The layer spacing and interlayer binding energy of 8 sheets that contain sulfur were calculated with rev-vdW-DF2, using Quantum ESPRESSO, and are collected in the table.

| crystal | form | layer spacing (Å) | binding energy of the two layers (J/m²) |
|---|---|---|---|
| HfSeS | parallel, Se over S | 6.6072 | 0.20 |
| SnTeS | turned 180°, Te over S | 7.0812 | 0.21 |
| MoSeS | turned 180°, S over Se | 6.9195 | 0.24 |
| In2SeS | parallel, S over In | 8.2734 | 0.25 |
| SnSeS | turned 180°, Se over Se | 6.0003 | 0.27 |
| WS2 | parallel, S over W | 6.2195 | 0.35 |
| TaS2 | parallel, S over Ta | 6.0618 | 0.37 |
| NiSO | turned 180°, O over O | 4.5018 | 0.60 |

Among the entries, the largest layer spacing belongs to In2SeS, at 8.2734 Å, and the smallest to NiSO, at 4.5018 Å. Across the table, layer spacing and interlayer binding energy tend to run in opposite directions: crystals with a larger layer spacing mostly have a lower interlayer binding energy.

Comparing In2SeS with HfSeS gives a counterexample. The layer spacing of In2SeS (8.2734 Å) exceeds that of HfSeS (6.6072 Å), while the interlayer binding energy of In2SeS (0.25 J/m²) is higher than that of HfSeS (0.20 J/m²). For the 4 crystals that contain selenium, the layer spacing averages 6.9501 Å. The other crystals average 5.9661 Å.